Electron affinity and minimum direct gap in films with (010) faces that contain germanium

Listed are 9 films with (010) faces that contain germanium with their electron affinity and minimum direct gap, as calculated with HSE06 in VASP 6.6.1. The crystal structures were relaxed beforehand with PBEsol.

| crystal | crystal structure | film | electron affinity (eV) | minimum direct gap (eV) |
|---|---|---|---|---|
| Ge2SnTe2Se(010) | Cm | 6.3 Å | 4.18 | 0.9 |
| Ge3Sn2Te3Se2(010) | Cm | 8.3 Å | 3.78 | 1.1 |
| SiGe3(010) | Imm2 | 13.1 Å, H-capped | 3.60 | 1.1 |
| GeSnTeSe(010) | R3m | 8.4 Å | 3.87 | 1.1 |
| Ge2TeS(010) | Cm | 11.9 Å | 3.93 | 1.2 |
| Ge5Te2Se2S(010) | Cm | 4.0 Å | 3.83 | 1.6 |
| Sc2Ge2Te3Se2(010) | Cm | 8.5 Å | 3.51 | 1.7 |
| SiGe(010) | Imm2 | 6.5 Å, H-capped | 3.53 | 1.8 |
| Si4GeSn(010) | Cm | 8.0 Å, H-capped | 3.20 | 1.9 |

Si4GeSn(010) has the smallest electron affinity (3.20 eV), and Ge2SnTe2Se(010) the largest (4.18 eV). The electron affinity broadly runs against the minimum direct gap: crystals whose minimum direct gap is larger mostly have a smaller electron affinity. Ge2TeS(010) departs from this: its minimum direct gap is larger than that of Ge3Sn2Te3Se2(010) (1.2 eV against 1.1 eV), yet its electron affinity is larger (3.93 eV against 3.78 eV).